## Calculated effective hole mass and Poisson's ratio for crystals that contain nitrogen

For 6 crystals that contain nitrogen, the table gives the effective hole mass and Poisson's ratio. These values come from calculations with PBEsol, carried out in Quantum ESPRESSO.

```
crystal	structure	hole mass (mₑ)	Poisson's ratio
YSc2InN4	P2/m	0.4	0.23
YGaN2	R-3m	0.7	0.38
YGaN2	P3m1	2.1	0.37
YScInN3	I4mm	0.4	0.24
Al4N3F3	C2	1.8	0.26
Sc2AlGaN4	R3m	0.7	0.24
```

As a rule, though not a strict one, the crystals with a higher Poisson's ratio are also those with a larger effective hole mass. One exception is YGaN2 (R-3m) compared with Al4N3F3. Although the Poisson's ratio of YGaN2 (R-3m) is higher, at 0.38 against 0.26, its effective hole mass of 0.7 mₑ is smaller than the 1.8 mₑ of Al4N3F3.